What follows is a table of 8 point defects in crystals that contain oxygen with their distance to the site's neighbours and substitution energy, each value calculated with PBEsol in VASP 6.6.1.

| crystal | crystal structure | defect | mean distance to neighbours (Å) | substitution energy (eV) |
|---|---|---|---|---|
| NiO | R-3m | Cu-doped, cell of 28 atoms | 2.1186 | 0.472 |
| ZrTiPb2O6 | P4mm | Bi-doped, cell of 40 atoms | 2.1447 | 8.285 |
| MgZnO2 | P4/mmm | Li-doped, −1.5% biaxial strain in the (001) plane, cell of 32 atoms | 2.1319 | -0.445 |
| VCr2O6 | P4_2/mnm | Fe-doped, cell of 36 atoms | 1.8972 | 3.997 |
| YCuO2 | R-3m | Pb-doped, cell of 28 atoms | 2.3383 | 1.080 |
| Ba2ZnTeO6 | Fm-3m | Rb-doped, cell of 30 atoms | 2.9238 | 4.741 |
| Ba3SrNb2O9 | P-3m1 | La-doped, cell of 30 atoms | 2.8437 | 0.319 |
| V2Pb3O8 | C2 | Bi-doped, cell of 26 atoms | 2.5527 | 1.480 |

The distance to the site's neighbours ranges from 1.8972 Å for Fe-doped VCr2O6 up to 2.9238 Å for Rb-doped Ba2ZnTeO6. The substitution energy and the distance to the site's neighbours do not seem to be connected in any obvious way here.

Each defect is neutral, and its energy is for atoms exchanged with the pure elements.